Table 1 gives calculated values of formation energy and density of states near the Fermi level for 6 crystals of space group P6_3/mmc. The calculations used r2SCAN+D3(BJ) and were run in GPAW. The mean atomic mass is included for reference. It is obtained from the formula rather than computed.

| crystal | formation energy (eV/atom) | mean atomic mass (u) | DOS within 0.2 eV of the Fermi level (states/eV per atom) |
|---|---|---|---|
| TiS2 | -1.4228 | 37.3 | 0.25 |
| TiSe2 | -1.1666 | 68.6 | 0.28 |
| TiTe2 | -0.7191 | 101.0 | 0.35 |
| GeS2 | 0.0183 | 45.6 | 0.37 |
| TaSe2 | -0.9365 | 113.0 | 0.77 |
| BiS2 | -0.0202 | 91.0 | 0.83 |

In most cases, a higher formation energy goes with a higher density of states near the Fermi level. TiTe2 runs against this tendency when compared with TaSe2. Its formation energy is higher, with -0.7191 eV/atom as opposed to -0.9365 eV/atom. Its density of states near the Fermi level, however, is lower, with 0.35 states/eV per atom as opposed to 0.77 states/eV per atom. The 3 crystals that contain titanium have a mean formation energy of -1.1028 eV/atom. The remaining crystals average -0.3128 eV/atom.